The following table lists 6 crystals of three elements together with their volume per atom, minimum optical phonon frequency, effective hole mass and maximum zone-centre phonon frequency without LO shift, values that were obtained from revPBE+D3(BJ) calculations carried out in CP2K.

| crystal | structure | volume per atom (Å³) | min. optical phonon at Γ (cm⁻¹) | hole mass (mₑ) | max. phonon at Γ, no LO shift (cm⁻¹) |
|---|---|---|---|---|---|
| RbAgO | P4/nmm | 25.943 | -55.63 | 3.19 | 541.36 |
| TlPbBr3 | cubic perovskite | 40.206 | -37.86 | 0.12 | 113.52 |
| Cd5TeSe4 | I-4m2 | 29.600 | 20.42 | 0.17 | 199.22 |
| Al3As2P | P3m1 | 21.332 | 66.50 | 0.29 | 449.38 |
| Al2AsP | R3m | 20.898 | 86.74 | 0.30 | 440.19 |
| ZnSiN2 | P3m1 | 10.354 | 165.13 | 0.68 | 1028.83 |

Of all the crystals listed, RbAgO shows the largest effective hole mass (3.19 mₑ), while the smallest effective hole mass belongs to TlPbBr3 (0.12 mₑ). The maximum zone-centre phonon frequency without LO shift and the effective hole mass broadly move together in this set, so that crystals with a higher maximum zone-centre phonon frequency without LO shift mostly show a larger effective hole mass as well. The comparison between Al3As2P and Al2AsP does not fit this picture. The maximum zone-centre phonon frequency without LO shift of Al3As2P is 449.38 cm⁻¹, higher than the 440.19 cm⁻¹ of Al2AsP, but the effective hole mass of Al3As2P is smaller, at 0.29 mₑ compared with 0.30 mₑ.

Negative values in the phonon table should be read as imaginary frequencies. Wherever they occur, the structure cannot be regarded as stable in this form.